The table below lists the surface energy and mean nearest-neighbour distance of 8 films that contain oxygen, all calculated with PET-OMat-S+D3(BJ) in UPET.

| crystal | crystal structure | film | surface energy (J/m²) | mean nearest-neighbour distance (Å) |
|---|---|---|---|---|
| BiVO4(100) | I4_1/amd | 7.3 Å | 0.51 | 1.8191 |
| Ba2SO(11-20) | R-3m | 6.2 Å | 0.76 | 2.7217 |
| Sc2O3(0001) | P-3m1 | 5.5 Å | 0.82 | 2.1238 |
| MgTa2O6(001) | P4_2/mnm | 18.4 Å | 2.32 | 1.9493 |
| V2O5(010) | Pmmn | 11.5 Å | 0.85 | 1.7232 |
| SnO2(100) | rutile | 12.0 Å | 1.44 | 2.0589 |
| NbGaO4(010) | Cmmm | 13.4 Å | 0.52 | 1.9647 |
| Ag4WO4(001) | I4/mmm | 9.7 Å | 0.61 | 2.1120 |

The surface energy ranged from 0.51 J/m² for BiVO4(100) to 2.32 J/m² for MgTa2O6(001), so these two crystals had the lowest and the highest surface energy in the set. No clear connection between the surface energy and the mean nearest-neighbour distance was found in this set.